# Table of maximum atomic spin moment, gap between filled and empty levels and substitution energy, point defects in crystals that contain titanium

Listed: maximum atomic spin moment, gap between filled and empty levels and substitution energy of 7 point defects in crystals that contain titanium. All values were calculated with PBEsol in VASP 6.6.1.

```
crystal,crystal structure,defect,max. spin moment of an atom (μB),gap between filled and empty levels (eV),substitution energy (eV)
TiSi3O8,Immm,"F-doped, cell of 36 atoms",0.3,0.00,0.515
TiSiC2,P3m1,"P-doped, cell of 48 atoms",0.2,0.00,0.970
Ba2ZrTiO6,P4mm,"N-doped, cell of 40 atoms",0.5,0.00,5.320
HfTiO4,Pmc2_1,"In-doped, cell of 24 atoms",0.3,0.09,6.943
BaTiS4,C2/c,"Nb-doped, cell of 48 atoms",0.4,0.18,1.370
ZrTiO4,Pmc2_1,"N-doped, cell of 24 atoms",0.4,0.32,5.588
Sr2ZrTiO6,I4/m,"P-doped, cell of 40 atoms",0.3,0.50,7.592
```

Split by whether they contain zirconium, the crystals give mean gaps between filled and empty levels of 0.27 eV (3 crystals) and 0.07 eV (the rest). Where the gap between filled and empty levels is larger, the substitution energy is mostly higher too. Against the tendency, the substitution energy of Nb-doped BaTiS4 is lower than that of N-doped Ba2ZrTiO6 (1.370 eV against 5.320 eV), although Nb-doped BaTiS4 has the larger gap between filled and empty levels (0.18 eV against 0.00 eV).

Defect energies are given for neutral defects, with atoms exchanged with the pure elements.